The table lists the lattice parameter c and formation energy of 7 crystals of space group I4_1/a, calculated with SevenNet-0 in SevenNet 0.13.0. Values of the mean atomic mass were taken from the formula of each crystal rather than from the calculations.

```
crystal  mean atomic mass (u)   c (Å)  formation energy (eV/atom)
HfSnO4                     60  10.666                       -2.56
BiAsO4                     58  11.821                       -1.34
ZrHfO4                     56  10.557                       -3.44
HfGeO4                     53  10.578                       -2.64
ZrSnO4                     46  10.761                       -2.46
TiNbO4                     34  10.322                       -2.69
TiGeO4                     31  10.598                       -2.26
```

The data showed a general tendency for the lattice parameter c to be larger where the formation energy was higher. One deviation concerned TiNbO4 and ZrHfO4. Although TiNbO4 had the higher formation energy, with -2.69 eV/atom against -3.44 eV/atom, its lattice parameter c (10.322 Å) was smaller than that of ZrHfO4 (10.557 Å). The highest formation energy in the table was found for BiAsO4, at -1.34 eV/atom, and the lowest for ZrHfO4, at -3.44 eV/atom.